Calculations with rev-vdW-DF2 in VASP 6.6.1 provided the change in volume per atom, distance to the site's neighbours and density of states near the Fermi level of the 13 point defects in crystals that contain zirconium in the table.

| crystal | crystal structure | defect | change in volume (%) | mean distance to neighbours (Å) | DOS within 0.4 eV of the Fermi level (states/eV per atom) |
|---|---|---|---|---|---|
| ZrTeSe | P-6m2 | 25% Sb | -2.247 | 3.076 | 0.596 |
| ZrTaTe4 | P-3m1 | 6.25% Br | -0.341 | 2.785 | 0.516 |
| ZrMoTe2Se2 | P3m1 | 25% Sb | -0.106 | 3.053 | 0.476 |
| ZrPt2Te3Se3 | Cm | 25% In | 3.216 | 2.884 | 0.365 |
| ZrHfTa2Se8 | P2/m | 12.5% As | -0.731 | 2.630 | 0.359 |
| ZrHf3Te4Se4 | P3m1 | Sb-doped, cell of 36 atoms | -0.499 | 2.922 | 0.297 |
| ZrPtTe2S2 | Pm | Br-doped, cell of 24 atoms | -0.772 | 2.723 | 0.287 |
| ZrWTeSe3 | P-3m1 | 16.7% In | -0.004 | 2.779 | 0.281 |
| ZrHfTeSe3 | P3m1 | Sb-doped, cell of 24 atoms | -0.995 | 2.959 | 0.262 |
| ZrHf2Te2Se4 | P3m1 | P-doped, cell of 36 atoms | -1.451 | 2.559 | 0.237 |
| ZrPtSe3S | P3m1 | N-doped, cell of 24 atoms | -2.347 | 2.169 | 0.235 |
| ZrPt2Se6 | P-3m1 | P-doped, cell of 36 atoms | -1.044 | 2.417 | 0.233 |
| ZrPtSe2S2 | P3m1 | Y-doped, cell of 24 atoms | -0.890 | 2.731 | 0.209 |

The distance to the site's neighbours ranges from 2.169 Å for N-doped ZrPtSe3S to 3.076 Å for ZrTeSe with 25% Sb. In general, the distance to the site's neighbours is larger where the density of states near the Fermi level is higher. Compared with Sb-doped ZrHfTeSe3, ZrHfTa2Se8 with 12.5% As has a higher density of states near the Fermi level (0.359 states/eV per atom against 0.262 states/eV per atom) and nevertheless a smaller distance to the site's neighbours (2.630 Å against 2.959 Å). The 9 crystals that contain tellurium have a mean distance to the site's neighbours of 2.860 Å, compared with 2.487 Å for the others.